**Calculated band gap, formation energy and volume per atom for crystals that contain antimony**

For 7 crystals that contain antimony, I calculated band gap, formation energy and volume per atom with LAK in VASP, and the table collects them. Keep in mind that the mean atomic mass is simply worked out from the formula.

```
crystal           mean atomic mass (u)  band gap (eV)  formation energy (eV/atom)  volume per atom (Å³)
AlSb2As3 (I-4m2)                 82.54            0.0                       0.084                 30.14
Ag3SbO4 (P-43n)                  63.67            0.0                      -0.873                 16.37
PdSb (rock salt)                114.09            0.0                      -0.138                 22.69
Ga5Sb4As (Cm)                    91.06            0.2                      -0.315                 29.26
AlGa4Sb4As (Cm)                  86.78            0.5                      -0.304                 29.30
AgSbO3 (R-3)                     55.53            0.9                      -1.344                 14.22
Sr2AgSbO6 (I4/m)                 50.09            0.9                      -2.015                 13.80
```

The largest volume per atom in the table belongs to AlSb2As3 at 30.14 Å³, and the smallest to Sr2AgSbO6 at 13.80 Å³. By and large, the volume per atom is larger for crystals whose formation energy is higher. PdSb goes against this: its formation energy is higher than that of Ga5Sb4As (-0.138 eV/atom against -0.315 eV/atom), yet its volume per atom is smaller, 22.69 Å³ against 29.26 Å³. Mean volume per atom: 14.80 Å³ for the 3 crystals that contain oxygen, 27.85 Å³ for all the others.